**Maximum shift of a host atom, maximum gap near the Fermi level and defect formation energy across fluorine interstitials**

What follows is a table of 10 fluorine interstitials. The maximum shift of a host atom, maximum gap near the Fermi level and defect formation energy in it were calculated at the PBEsol level with the unnamed code.

```
crystal     crystal structure                            defect  max. shift of a host atom (Å)  max. gap near the Fermi level (eV)  defect formation energy (eV)
Al2SbP                    R3m  F interstitial, cell of 29 atoms                            0.3                                0.52                        -3.350
Mg2ZnCdO4              P4/mmm  F interstitial, cell of 33 atoms                            1.3                                0.91                        -0.230
Sc4InN5                  R-3m  F interstitial, cell of 31 atoms                            0.3                                0.76                         0.910
AlGa5As3P3                 Pm  F interstitial, cell of 25 atoms                            0.3                                1.07                        -2.042
SiC                  wurtzite  F interstitial, cell of 49 atoms                            0.1                                2.16                         1.851
ZnGeO3                    R-3  F interstitial, cell of 41 atoms                            0.3                                2.06                         2.287
MgO                 rock salt  F interstitial, cell of 55 atoms                            0.8                                2.60                         2.420
MgMn4O6                   P-1  F interstitial, cell of 34 atoms                            1.1                                0.43                        -2.341
K2TiF6                  P-3m1  F interstitial, cell of 28 atoms                            0.7                                3.84                         0.912
Ca3SnSe4                 Pmmm  F interstitial, cell of 33 atoms                            0.4                                1.02                        -2.975
```

If you sort by defect formation energy, the F interstitial in MgO comes out on top with 2.420 eV and the F interstitial in Al2SbP at the bottom with -3.350 eV. On the whole, maximum gap near the Fermi level and defect formation energy rise together here. Where the maximum gap near the Fermi level is larger, the defect formation energy is usually higher as well. For the F interstitial in AlGa5As3P3 and the F interstitial in Sc4InN5, the maximum gap near the Fermi level is 1.07 eV and 0.76 eV, and the defect formation energy is -2.042 eV and 0.910 eV. Here the crystal with the larger maximum gap near the Fermi level has the lower defect formation energy, against the tendency.

Note on conventions: neutral defects only, and energies relative to the pure elements as the source or sink of atoms.